This table holds calculated elastic constant C11, minimum direct gap, elastic constant C12 and Debye temperature for 9 crystals of three elements. The method was r2SCAN+D3(BJ), run in the unnamed code.

| crystal | structure | C11 (GPa) | minimum direct gap (eV) | C12 (GPa) | elastic Debye temperature (K) |
|---|---|---|---|---|---|
| Sc2ZnO4 | spinel | 250.6 | 3.69 | 127 | 622.65 |
| La2ReO5 | P4/n | 244.9 | 1.16 | 118 | 375.95 |
| ScInN2 | R-3m | 408.1 | 3.11 | 117 | 623.75 |
| SrCa2F6 | I4/mmm | 135.9 | 7.94 | 69 | 457.59 |
| InAgS2 | I-42d | 73.3 | 0.84 | 57 | 195.93 |
| BeSnP2 | I-42d | 135.9 | 1.35 | 56 | 456.63 |
| Al2AsP | R3m | 159.3 | 2.59 | 53 | 471.06 |
| Sr6GaN5 | P6_3/mcm | 127.4 | 0.50 | 51 | 325.58 |
| InAgSe2 | I-42d | 64.5 | 0.41 | 49 | 166.11 |

On the whole, a crystal with a higher elastic constant C11 also has a higher Debye temperature. This is a tendency, not a law. Compare La2ReO5 and SrCa2F6. La2ReO5 has the higher elastic constant C11, 244.9 GPa against 135.9 GPa. But its Debye temperature, 375.95 K, is lower than the 457.59 K of SrCa2F6. Of all the crystals here, ScInN2 has the highest Debye temperature: 623.75 K. At the other end sits InAgSe2, with 166.11 K.